**Calculated surface energy and mean nearest-neighbour distance of films that contain nickel**

Using LAMMPS with MEAM, the surface energy and mean nearest-neighbour distance were computed for 11 films that contain nickel. The table below summarises the results.

\begin{tabular}{lrrrr}
\hline
crystal & crystal structure & film & surface energy (J/m²) & mean nearest-neighbour distance (Å) \\
\hline
VNi2(010) & Immm & 5.3 Å & 2.54 & 2.53 \\
Ni4Pd(10-11) & R-3m & 6.6 Å & 1.79 & 2.46 \\
FeNi3(111) & Cu3Au type & 8.2 Å & 1.92 & 2.48 \\
AlNi3(311) & Cu3Au type & 5.3 Å & 2.08 & 2.46 \\
Fe3Ni2(001) & Immm & 13.3 Å & 2.19 & 2.46 \\
NiCu5(100) & C2/m & 11.3 Å & 1.44 & 2.49 \\
Ni3Cu(100) & I4/mmm & 5.3 Å & 1.74 & 2.47 \\
Ni3Cu4(100) & C2/m & 12.3 Å & 1.47 & 2.48 \\
NiCu(110) & P4/nmm & 3.5 Å & 1.60 & 2.45 \\
MnFeNi2(110) & P4mm & 3.5 Å & 1.93 & 2.42 \\
CrNi3(100) & I4/mmm & 3.5 Å & 1.92 & 2.40 \\
\hline
\end{tabular}

No crystal in the table exceeded VNi2(010) in surface energy (2.54 J/m²), and none fell below NiCu5(100) (1.44 J/m²). The values did not reveal any clear connection between the mean nearest-neighbour distance and the surface energy. For the 4 crystals in the table that contain copper, the surface energy averaged 1.56 J/m². The remaining crystals averaged 2.05 J/m².